**Results for crystals of three elements: density, mean nearest-neighbour distance and bulk modulus**

We calculated the density, mean nearest-neighbour distance and bulk modulus of 8 crystals of three elements with PBE, using Quantum ESPRESSO 7.5. The values are collected below.

| crystal | structure | density (g/cm³) | mean nearest-neighbour distance (Å) | bulk modulus (GPa) |
|---|---|---|---|---|
| Al4Ni3Rh | Im-3m | 6.4 | 2.5379 | 166 |
| RbCaF3 | cubic perovskite | 3.3 | 2.4434 | 47 |
| In4PN3 | P-43m | 6.0 | 2.2587 | 99 |
| TaNbC2 | P4/mmm | 11.0 | 2.2368 | 313 |
| LiInO | P4/mmm | 5.5 | 2.1795 | 68 |
| YTiO3 | cubic perovskite | 5.2 | 2.1037 | 190 |
| HfSnO4 | Cmmm | 7.9 | 2.0914 | 193 |
| CdSiN2 | P3m1 | 5.6 | 1.8450 | 134 |

There is a general tendency for the density to be higher in crystals where the bulk modulus is higher. Compare YTiO3 and In4PN3: the bulk modulus of YTiO3 is higher (190 GPa against 99 GPa), while its density of 5.2 g/cm³ is lower than the 6.0 g/cm³ of In4PN3. The highest bulk modulus in the table belongs to TaNbC2 (313 GPa), the lowest to RbCaF3 (47 GPa). Calculated volumes with PBE are usually a little larger than measured ones, leading to slightly low densities.